For 12 crystals of space group Pm that contain oxygen we tabulate the formation energy and lattice parameter a. These are computed results, obtained with LDA using CP2K.

| crystal | formation energy (eV/atom) | a (Å) |
|---|---|---|
| CdSiH2O4 | −1.894 | 4.4490 |
| CdGeH2O4 | −1.556 | 4.5070 |
| CdSnH2O4 | −1.544 | 4.5632 |
| BiSbP2O8 | −2.068 | 4.6577 |
| BiSbAsPO8 | −1.693 | 4.6825 |
| BiSbAs2O8 | −1.333 | 4.7127 |
| MgZnO2 | −2.190 | 5.1298 |
| LaIn4Bi3O12 | −1.820 | 5.6020 |
| La3In4BiO12 | −2.445 | 5.6539 |
| Zr3TiSe2O6 | −2.963 | 5.7138 |
| ZrTi2Pb3O9 | −2.629 | 5.7193 |
| ZrTiSnPb3O9 | −2.293 | 5.7793 |

- Of the crystals listed, BiSbAs2O8 has the highest formation energy (−1.333 eV/atom) and Zr3TiSe2O6 the lowest (−2.963 eV/atom).
- The formation energy and the lattice parameter a tend to move in opposite directions: a higher formation energy mostly goes with a smaller lattice parameter a.
- The trend does not hold for BiSbAs2O8 and CdSiH2O4. Although the formation energy of BiSbAs2O8 is higher (−1.333 eV/atom against −1.894 eV/atom), its lattice parameter a of 4.7127 Å is larger than the 4.4490 Å of CdSiH2O4.
- Averaged over the 3 crystals that contain zirconium, the formation energy is −2.628 eV/atom. For the remaining crystals it is −1.838 eV/atom.